**Survey of volume per atom and maximum zone-centre phonon frequency without LO shift in crystals of space group Cmmm**

Using VASP with r2SCAN, we computed the volume per atom and maximum zone-centre phonon frequency without LO shift for a set of 18 crystals of space group Cmmm, listed in the table that follows. The mean atomic mass listed for each crystal is fixed by its formula and is not an outcome of the calculations.

```
crystal    volume per atom (Å³)  max. phonon at Γ, no LO shift (cm⁻¹)  mean atomic mass (u)
SiGeO4                     8.55                                 906.0                    27
Si3SnO8                    8.81                                 925.0                    28
Ga3AlN4                    9.13                                 698.2                    37
ZrHf3O8                   10.72                                 711.4                    63
ScAlIn2N4                 11.36                                 668.1                    45
ZrHfO4                    12.64                                 796.1                    56
TiSi                      14.43                                 368.0                    38
AlW                       15.19                                 364.8                   105
TaSi                      15.58                                 401.2                   105
NbSi                      15.68                                 410.2                    60
Ti2AlGa                   15.74                                 349.6                    48
AgRe                      15.82                                 184.8                   147
WMo                       15.84                                 250.8                   140
TaAl3                     16.15                                 361.3                    65
TaAl                      16.55                                 310.9                   104
HfW                       18.18                                 155.3                   181
AlWSe4                    22.46                                 354.7                    88
PbBrCl                    35.97                                 220.3                   108
```

Sorting the table by volume per atom shows that the maximum zone-centre phonon frequency without LO shift mostly goes the other way, so a larger volume per atom tends to go with a lower maximum zone-centre phonon frequency without LO shift. An exception to this trend shows up with AlWSe4 and AgRe. Although AlWSe4 has the larger volume per atom of the two (22.46 Å³ against 15.82 Å³), its maximum zone-centre phonon frequency without LO shift is higher, at 354.7 cm⁻¹ against 184.8 cm⁻¹. Of all the crystals, 4 contain oxygen. Their mean maximum zone-centre phonon frequency without LO shift is 834.6 cm⁻¹, against 364.2 cm⁻¹ for the remaining ones.